## Crystals of four elements: Young's modulus, density and elastic constant C44

For 9 crystals of four elements, Young's modulus, density and elastic constant C44 were calculated with PET-OMAD-S+D3(BJ) in UPET 0.3.1, and the table gives the results. Mean atomic masses come from the formulas, not from the calculations.

| crystal | structure | mean atomic mass (u) | Young's modulus (GPa) | density (g/cm³) | C44 (GPa) |
|---|---|---|---|---|---|
| Al4TeSeS2 | P3m1 | 47.33 | 50.3 | 3.416 | 11.5 |
| In4GeSb2Te | I-42m | 112.88 | 44.7 | 5.824 | 23.1 |
| In5SbAs2P2 | I-4m2 | 90.77 | 64.7 | 5.510 | 33.9 |
| BiSbTe2S | R3m | 123.60 | 61.6 | 7.369 | 34.6 |
| AlBAsN | R3m | 31.68 | 225.8 | 4.351 | 65.6 |
| GaInB2N4 | P-42m | 32.77 | 307.8 | 6.026 | 107.0 |
| Y2Al5InN8 | R-3m | 33.72 | 355.2 | 5.572 | 128.0 |
| Sc2Al3InN6 | P-3m1 | 30.81 | 380.8 | 5.264 | 139.0 |
| Sc2AlGa2N5 | R3m | 32.64 | 381.6 | 5.608 | 142.7 |

A higher elastic constant C44 tends to go with a higher Young's modulus, though not without exceptions. In4GeSb2Te and Al4TeSeS2 go against this tendency. The elastic constant C44 of In4GeSb2Te is 23.1 GPa and that of Al4TeSeS2 is 11.5 GPa, but the Young's modulus of In4GeSb2Te, 44.7 GPa, is lower than that of Al4TeSeS2, 50.3 GPa. Mean elastic constant C44: 116.5 GPa for the 5 crystals that contain nitrogen, 25.8 GPa for the others.